Unnamed-code calculations with PBE give the maximum gap near the Fermi level and outward shift of the neighbours of the 10 point defects in crystals that contain sulfur listed here.

| crystal | crystal structure | defect | max. gap near the Fermi level (eV) | mean outward shift of neighbours (Å) |
|---|---|---|---|---|
| Cd6TeSe2S3 | Cm | Se vacancy (site 2 of 2), cell of 35 atoms | 0.960 | -0.23 |
| Mg4Te3S | P3m1 | Mg vacancy (site 3 of 4), cell of 31 atoms | 1.722 | -0.14 |
| GaCuSeS | Cc | S-on-Se antisite, +0.75% biaxial strain in the (001) plane, cell of 32 atoms | 0.298 | -0.11 |
| Zn2SeS | P-4m2 | S-on-Se antisite, cell of 32 atoms | 1.500 | -0.09 |
| BiSI | Pnma | I vacancy, cell of 23 atoms | 1.313 | -0.08 |
| FeBiSO2 | P4mm | Fe-on-Bi antisite, cell of 30 atoms | 0.254 | -0.06 |
| MgZnSeS | P3m1 | Zn vacancy (next to 3 S and 1 Se), cell of 47 atoms | 1.821 | 0.01 |
| Zn6SeS5 | Cm | Se-on-S antisite (site 2 of 5), cell of 24 atoms | 1.720 | 0.08 |
| Zn7HgSe2S6 | Cm | Zn-on-S antisite (site 5 of 6), cell of 32 atoms | 0.710 | 0.13 |
| LiAuS | Fddd | S-on-Au antisite, cell of 24 atoms | 1.576 | 0.19 |

Across the table, the maximum gap near the Fermi level gives little indication of the outward shift of the neighbours. Extremes of maximum gap near the Fermi level: the Zn vacancy in MgZnSeS at 1.821 eV and the Fe-on-Bi antisite in FeBiSO2 at 0.254 eV. For the Mg vacancy in Mg4Te3S and the Se-on-S antisite in Zn6SeS5, the maximum gaps near the Fermi level are close (1.722 eV, 1.720 eV), the outward shifts of the neighbours distinctly apart (-0.14 Å, 0.08 Å).